For 14 crystals with the spinel structure, the lattice parameter a, net spin moment per atom and formation energy were calculated with PBE in VASP and are given in the table.

```
crystal	a (Å)	net moment per atom (μB)	formation energy (eV/atom)
Mn2ZnSe4	10.69	1.13	-0.50
ZnCr2Se4	10.59	0.86	-0.59
Cr2CdS4	10.32	0.86	-0.70
MgCr2Se4	10.76	0.86	-0.73
Ni2CuO4	8.21	0.13	-0.79
Co2CuO4	8.12	0.14	-0.98
ZnNi2O4	8.28	0.29	-0.99
CaCr2S4	10.55	0.86	-1.01
GeNi2O4	8.32	0.57	-1.11
GeFe2O4	8.45	1.14	-1.27
MgNi2O4	8.29	0.29	-1.33
Ga2CoO4	8.45	0.00	-1.53
Ni2SiO4	8.12	0.57	-1.53
MgV2O4	8.45	0.57	-2.42
```

The 9 crystals that contain oxygen have a mean lattice parameter a of 8.30 Å. The others have a mean lattice parameter a of 10.58 Å. A larger lattice parameter a mostly goes with a larger net spin moment per atom in this table. Ga2CoO4 has a larger lattice parameter a than Ni2SiO4, 8.45 Å against 8.12 Å. Its net spin moment per atom is nevertheless smaller, 0.00 μB against 0.57 μB. Another exception concerns ZnCr2Se4 and GeFe2O4. The lattice parameter a of ZnCr2Se4 is larger (10.59 Å against 8.45 Å), but its net spin moment per atom is smaller (0.86 μB against 1.14 μB for GeFe2O4).